Films with (100) faces that contain oxygen and their ionisation energy, surface energy, mean nearest-neighbour distance and band gap

In this section I turn to 12 films with (100) faces that contain oxygen. Their ionisation energy, surface energy, mean nearest-neighbour distance and band gap, as listed below, come from calculations with PBE that I carried out in CP2K 2026.2.

```
crystal	crystal structure	film	ionisation energy (eV)	surface energy (J/m²)	mean nearest-neighbour distance (Å)	band gap (eV)
RbO(100)	Immm	12.5 Å	1.869	0.41	2.167	0.814
SnO2(100)	rutile	14.5 Å	8.094	1.09	2.085	0.822
TiO2(100)	C2/m	11.6 Å	6.140	1.29	1.858	1.690
ZrHfTi2O8(100)	Imm2	10.1 Å	7.176	0.86	1.921	1.720
LaTaO4(100)	I-4m2	6.0 Å	5.032	0.62	2.000	1.763
LaTi2TaO8(100)	I-4m2	7.1 Å	6.794	0.13	1.871	3.115
GeO2(100)	P4_12_12	5.0 Å	8.418	0.45	1.777	3.400
ZrSiO4(100)	I-4m2	3.7 Å	7.428	0.60	1.775	3.645
ZrHfO4(100)	Cmmm	13.7 Å	7.402	0.93	2.015	3.647
YTaO4(100)	I-4m2	8.0 Å	6.510	0.59	1.969	3.666
SiGeO4(100)	P2_1	4.4 Å	8.427	0.45	1.662	4.044
SiO2(100)	P4_12_12	7.5 Å	8.159	0.62	1.628	6.172
```

A larger band gap goes, in most cases, with a smaller mean nearest-neighbour distance. A counterexample: ZrHfO4(100) (band gap 3.647 eV, mean nearest-neighbour distance 2.015 Å) and TiO2(100) (band gap 1.690 eV, mean nearest-neighbour distance 1.858 Å). The band gap of ZrHfO4(100) is larger, yet its mean nearest-neighbour distance is larger.